### Crystals of space group P4/nmm: calculated elastic constant C44, effective electron mass, transverse speed of sound and elastic constant C12

Here we compare 9 crystals of space group P4/nmm in terms of their elastic constant C44, effective electron mass, transverse speed of sound and elastic constant C12. The values were computed with r2SCAN, using the unnamed code.

| crystal | C44 (GPa) | electron mass (mₑ) | transverse speed of sound (km/s) | C12 (GPa) |
|---|---|---|---|---|
| NaMgBi | 12.6 | 0.1 | 1.786 | 4.80 |
| RbMgBi | 8.5 | 0.1 | 1.607 | 6.97 |
| KMgBi | 10.6 | 0.1 | 1.794 | 6.69 |
| CsMgBi | 6.3 | 0.1 | 1.427 | 5.77 |
| NaAgTe | 12.9 | 0.1 | 1.554 | 10.14 |
| NaLiTe | 15.7 | 0.5 | 2.134 | 5.31 |
| BaClF | 21.2 | 0.6 | 2.145 | 25.99 |
| CaClF | 33.3 | 0.7 | 3.069 | 35.01 |
| ThBrN | 23.8 | 0.8 | 1.882 | 48.47 |

There is a general tendency for the transverse speed of sound to be higher where the elastic constant C44 is higher. A counterexample is provided by NaAgTe and KMgBi. With an elastic constant C44 of 12.9 GPa, NaAgTe lies above KMgBi at 10.6 GPa, but its transverse speed of sound, at 1.554 km/s, is lower than the 1.794 km/s found for KMgBi. In this set, no crystal exceeds CaClF in transverse speed of sound (3.069 km/s), and none falls below CsMgBi (1.427 km/s).